Table of formation energy, density, volume per atom and effective hole mass for 7 crystals of space group I-4. The calculations were done in ABINIT with PBEsol.

| crystal | formation energy (eV/atom) | density (g/cm³) | volume per atom (Å³) | hole mass (mₑ) |
|---|---|---|---|---|
| ZrHfSi2O8 | −3.20 | 6.5 | 9.7 | 1.47 |
| ZrHfTi2O8 | −3.35 | 6.5 | 10.5 | 1.67 |
| AlAg2BS4 | −0.53 | 4.4 | 18.2 | 0.84 |
| AlGaCdS4 | −0.84 | 3.6 | 22.2 | 0.48 |
| VAlS4 | −0.73 | 2.6 | 22.3 | 0.81 |
| SiPbS4 | −0.33 | 3.9 | 25.6 | 0.62 |
| GaInTe5 | −0.20 | 6.2 | 31.7 | 0.29 |

GaInTe5 comes out with the highest formation energy, −0.20 eV/atom. The lowest formation energy belongs to ZrHfTi2O8, at −3.35 eV/atom. There is a general tendency for a higher formation energy to come with a larger volume per atom. ZrHfSi2O8 and ZrHfTi2O8 don't fit this. The formation energy of ZrHfSi2O8 is higher (−3.20 eV/atom vs. −3.35 eV/atom), but its volume per atom of 9.7 Å³ is smaller than the 10.5 Å³ of ZrHfTi2O8. Mean formation energy: −0.61 eV/atom for the 4 crystals that contain sulfur, −2.25 eV/atom for all others.